Films with (110) faces: density of states near the Fermi level and work function

Here are 9 films with (110) faces, each with its density of states near the Fermi level and work function. The numbers come from calculations with PW91, run in VASP. The atomic positions and cells come from an earlier relaxation with PBE.

| crystal | crystal structure | film | DOS within 0.2 eV of the Fermi level (states/eV per atom) | work function (eV) |
|---|---|---|---|---|
| AgSe(110) | zinc blende | 10.5 Å | 0.9 | 5.9 |
| CoN(110) | zinc blende | 9.0 Å | 0.6 | 5.1 |
| CrAu4(110) | I4/m | 9.2 Å | 0.5 | 5.1 |
| AlNi(110) | CsCl type | 12.3 Å | 0.5 | 4.8 |
| Mo(110) | bcc | 11.2 Å | 0.8 | 4.5 |
| LaIr2As2(110) | P4/nmm | 8.7 Å | 0.5 | 4.0 |
| NbC(110) | zinc blende | 8.6 Å | 0.4 | 4.0 |
| LiInO(110) | P4/mmm | 6.4 Å | 0.2 | 3.9 |
| TiSi2(110) | Cmcm | 10.3 Å | 0.5 | 3.4 |

AgSe(110) has the highest density of states near the Fermi level in the table. The lowest belongs to LiInO(110). As a rule, the density of states near the Fermi level is higher where the work function is larger. CrAu4(110) and Mo(110) break the pattern. The work function of CrAu4(110), 5.1 eV, is larger than the 4.5 eV of Mo(110). Even so, its density of states near the Fermi level is lower: 0.5 states/eV per atom against 0.8 states/eV per atom.